## Calculated shear modulus, bulk modulus and formation energy of crystals of space group Cm

The table below lists the shear modulus, bulk modulus and formation energy of 18 crystals of space group Cm, calculated with PBEsol in the unnamed plane-wave code.

```
crystal	shear modulus (GPa)	bulk modulus (GPa)	formation energy (eV/atom)
Ni3PtW	109.5	275	-0.203
Al5InN6	102.7	188	-1.184
Si2Ge	58.4	85	0.010
AlInO3	51.1	174	-2.215
Al3Ga2InAsP5	42.6	80	-0.419
Al2BSb2As	42.2	72	0.030
Al3GaSbAs2P	38.4	69	-0.330
Ge6Te2Se3S	31.7	46	-0.191
Zn2SeS	31.6	72	-0.743
GaCdCuS3	27.5	75	-0.593
Cu2HgSiSe3S	26.2	72	-0.319
AlGa2Cd3Sb3Te3	21.3	46	-0.224
ZnHg3Te2SeS	16.0	49	-0.235
HgCdSe2	14.6	52	-0.382
Hg2SeS	14.5	55	-0.195
Hg4Se3S	14.2	53	-0.198
Cs2LiGaH5F	10.7	15	-0.694
Cs2LiGaHF5	10.2	24	-2.432
```

The bulk modulus and the shear modulus broadly follow each other in this table: where one is higher, the other is mostly higher. Against the tendency, the shear modulus of Hg2SeS is lower than that of Ge6Te2Se3S (14.5 GPa against 31.7 GPa), even though Hg2SeS has the higher bulk modulus (55 GPa against 46 GPa). For the 3 entries that contain indium, the bulk modulus averages 147 GPa. The remaining entries average 71 GPa. Of all entries, Ni3PtW has the highest bulk modulus (275 GPa), while Cs2LiGaH5F has the lowest (15 GPa).